## Table of surface energy, work function and mean nearest-neighbour distance for films with (11-20) faces

Here we collect the surface energy, work function and mean nearest-neighbour distance of 12 films with (11-20) faces. The values come from calculations with PBEsol, run in the unnamed code.

```
crystal            crystal structure    film  surface energy (J/m²)  work function (eV)  mean nearest-neighbour distance (Å)
RuO3(11-20)                   P6_322  11.8 Å                   0.76               6.603                                 1.82
WSi2(11-20)                   P6_222   5.3 Å                   2.46               4.702                                 2.52
Mn2NiAuSb2(11-20)                R3m   4.3 Å                   1.03               4.453                                 2.46
AlInSbN(11-20)                  P3m1   9.7 Å                   0.21               4.406                                 2.11
Al3Cu4(11-20)                   R-3m   6.7 Å                   1.36               4.350                                 2.48
ZnCu(11-20)                     R-3m   3.9 Å                   1.54               4.101                                 2.50
AgSnBi(11-20)                   R-3m   6.7 Å                   0.49               4.089                                 2.79
TiNbCN(11-20)                    R3m   7.7 Å                   3.22               3.564                                 2.06
Zr2S(11-20)                CdI2 type  10.6 Å                   1.82               3.395                                 2.49
Zr3NbC2N2(11-20)                R-3m   8.1 Å                   3.18               3.075                                 2.17
BaZnGaPt(11-20)                  R3m   4.4 Å                   0.83               2.732                                 2.66
SrZrO2(11-20)                    R3m   3.6 Å                   0.50               2.458                                 2.14
```

The work function is largest for RuO3(11-20), at 6.603 eV. It is smallest for SrZrO2(11-20), at 2.458 eV. There is no clear trend between the work function and the mean nearest-neighbour distance among these crystals.